Table: mean nearest-neighbour distance, band gap and density of states near the Fermi level of films with (11-20) faces that contain yttrium

We ran PBEsol calculations in VASP for 12 films with (11-20) faces that contain yttrium. The table gives the resulting mean nearest-neighbour distance, band gap and density of states near the Fermi level for each of them.

```
crystal         crystal structure                     film  mean nearest-neighbour distance (Å)  band gap (eV)  DOS within 0.2 eV of the Fermi level (states/eV per atom)
Y2AlB6(11-20)                   –  10 Å, Al at the surface                               2.0383          0.000                                                        0.3
Lu2YB6(11-20)                   –   10 Å, Y at the surface                               2.0248          0.000                                                        0.4
Y2MgC2(11-20)               P-6m2                    3.7 Å                               2.3614          0.000                                                        0.5
Y2HfB6(11-20)                   –  10 Å, Hf at the surface                               2.0368          0.000                                                        0.6
YB2(11-20)                 P6/mmm                    6.5 Å                               1.9373          0.000                                                        0.6
LuYPCl(11-20)                 R3m                    5.9 Å                               2.6585          0.000                                                        0.6
Y2C(11-20)                      –    7 Å, Y at the surface                               2.2788          0.000                                                        0.9
Y3Si2I(11-20)               P-3m1                    6.2 Å                               2.8391          0.000                                                        0.9
YScC(11-20)                     –   7 Å, Sc at the surface                               2.1947          0.000                                                        1.1
Li3Y2(11-20)                    –    8 Å, Y at the surface                               3.0355          0.000                                                        1.5
Lu2YMg3(11-20)                  –   10 Å, Y at the surface                               3.2118          0.000                                                        1.5
Y(11-20)                      hcp                    9.0 Å                               3.4146          0.000                                                        2.0
```

The largest mean nearest-neighbour distance in the table belongs to Y(11-20), with 3.4146 Å, and the smallest to YB2(11-20), with 1.9373 Å. Crystals with a larger mean nearest-neighbour distance mostly have a higher density of states near the Fermi level as well. Y2AlB6(11-20) and YB2(11-20) go against this tendency. With a mean nearest-neighbour distance of 2.0383 Å, Y2AlB6(11-20) is above YB2(11-20) (1.9373 Å), while the density of states near the Fermi level of Y2AlB6(11-20), 0.3 states/eV per atom, is lower than that of YB2(11-20), 0.6 states/eV per atom.